# Calculated maximum atomic spin moment and gap between filled and empty levels for point defects in crystals that contain yttrium

Below are the maximum atomic spin moment and gap between filled and empty levels of 6 point defects in crystals that contain yttrium. The calculations used HSE03 as implemented in VASP. Structure relaxation was done separately, with r2SCAN, before these runs.

| crystal | crystal structure | defect | max. spin moment of an atom (μB) | gap between filled and empty levels (eV) |
|---|---|---|---|---|
| LaYGeO5 | Pc | H interstitial, cell of 33 atoms | 0.20 | 1.5 |
| YScO3 | P2_1/m | Y vacancy, cell of 29 atoms | 0.45 | 1.3 |
| YN | P6_3/mmc | Si-doped, cell of 48 atoms | 0.21 | 0.8 |
| Y2TaNbO8 | C2 | Y vacancy (site 1 of 2), cell of 23 atoms | 0.61 | 0.0 |
| YV2InO8 | I-4 | V vacancy (site 2 of 2), cell of 23 atoms | 1.03 | 0.0 |
| Ba2YInTe5 | Cmc2_1 | Ba vacancy (site 2 of 2), cell of 35 atoms | 0.32 | 0.0 |

Crystals with a larger gap between filled and empty levels mostly have a smaller maximum atomic spin moment. The tendency does not hold for the Y vacancy in YScO3 and Si-doped YN. Although the Y vacancy in YScO3 has a larger gap between filled and empty levels (1.3 eV against 0.8 eV), its maximum atomic spin moment of 0.45 μB is larger than the 0.21 μB of Si-doped YN.